The values in the table were obtained from r2SCAN+rVV10 calculations in VASP 6.6.1 and cover the work function and density of states near the Fermi level of 14 films that contain nickel. Structural relaxation had been carried out earlier with r2SCAN, and the relaxed structures were used as given.

| crystal | crystal structure | film | work function (eV) | DOS within 0.2 eV of the Fermi level (states/eV per atom) |
|---|---|---|---|---|
| AlNi(100) | C2/m | 21.4 Å | 4.61 | 0.541 |
| NiIrSiGe(110) | Pmm2 | 6.8 Å | 4.79 | 0.389 |
| Ni2Cu5(100) | C2/m | 12.4 Å | 4.63 | 0.604 |
| Li2InNi(110) | F-43m | 10.8 Å | 3.89 | 0.453 |
| TiAlNi2(110) | Heusler | 8.2 Å | 4.36 | 0.659 |
| CoNiSi2(010) | Pmc2_1 | 11.5 Å | 4.22 | 0.433 |
| TiNi3(111) | Cu3Au type | 6.2 Å | 4.95 | 0.925 |
| Ni3S2(0001) | R32 | 7.0 Å | 5.42 | 0.994 |
| NiIrSi2(100) | Pmn2_1 | 6.9 Å | 5.01 | 0.486 |
| MgGaNi2(110) | Heusler | 8.3 Å | 4.38 | 0.478 |
| HfCoNiSi2(100) | P4/nmm | 7.4 Å | 4.70 | 0.701 |
| NiPdSi2(110) | Pmm2 | 9.1 Å | 4.84 | 0.240 |
| Mg4Ni3(110) | C2/m | 11.4 Å | 3.68 | 0.625 |
| NiPtSi2(010) | Pmc2_1 | 17.3 Å | 4.76 | 0.412 |

Of the crystals in the table, Ni3S2(0001) had the largest work function, at 5.42 eV, and Mg4Ni3(110) the smallest work function, at 3.68 eV. In this table, the density of states near the Fermi level and the work function showed no clear relation.